GPAW was used with PBEsol to calculate the minimum direct gaps of the 7 crystals of 5 elements tabulated below. All structures were relaxed with LDA in an earlier step, and were not relaxed again for these calculations. Mean atomic masses are included for reference and are derived from the formulae, not from the calculations.

| crystal | structure | mean atomic mass (u) | minimum direct gap (eV) |
|---|---|---|---|
| Ba2LiLaTi4O12 | I4/mmm | 40 | 1.94 |
| LiLaTi4Pb2O12 | I4/mmm | 47 | 2.03 |
| Ca2LiLaTi4O12 | I4/mmm | 30 | 2.00 |
| Sr2LiLaTi4O12 | I4/mmm | 35 | 1.97 |
| Sr2ZrSnS2O4 | I4/m | 51 | 3.08 |
| Ba2SrCaTi4O12 | I4/mmm | 39 | 1.91 |
| ZrSnPb2S2O4 | I4/m | 75 | 0.99 |

No consistent link between mean atomic mass and minimum direct gap is apparent in these data.